Listed below are the band gap and effective hole mass of 11 crystals that contain silicon, as calculated with AM05 in SIESTA 5.4.2. Prior to these calculations, the structures were relaxed with PBE. The column of mean atomic masses is given by the formula of each crystal rather than by the calculations.

| crystal | structure | mean atomic mass (u) | band gap (eV) | hole mass (mₑ) |
|---|---|---|---|---|
| Si2Ge | Cm | 42.93 | 0.427 | 0.2 |
| Si13Ge3 | Cm | 36.44 | 0.474 | 0.2 |
| Si9Ge | R3m | 32.54 | 0.508 | 0.2 |
| VCoSi | half-Heusler | 45.99 | 0.548 | 0.7 |
| TiSi3C4 | P3m1 | 22.52 | 0.985 | 0.7 |
| Si5PbN8 | Pm | 32.83 | 1.621 | 1.8 |
| SiGe3O8 | Cmmm | 31.16 | 1.625 | 1.3 |
| HfSiSn2O8 | Immm | 47.67 | 1.685 | 1.7 |
| Zr2HfSiO8 | Cmmm | 43.08 | 2.292 | 2.1 |
| ZrSi5N8 | Pm | 24.55 | 2.449 | 1.1 |
| HfSi5N8 | Pm | 30.78 | 2.735 | 1.1 |

Averaged over the 3 crystals that contain oxygen, the effective hole mass is 1.7 mₑ. For the other crystals, the average is 0.8 mₑ. In most cases, the band gap is larger where the effective hole mass is larger. An exception to this tendency is provided by Si5PbN8 and ZrSi5N8: Si5PbN8 has the larger effective hole mass of the two (1.8 mₑ against 1.1 mₑ), yet its band gap (1.621 eV) is smaller than that of ZrSi5N8 (2.449 eV).

As is common for AM05, the calculated band gaps are expected to be smaller than measured ones.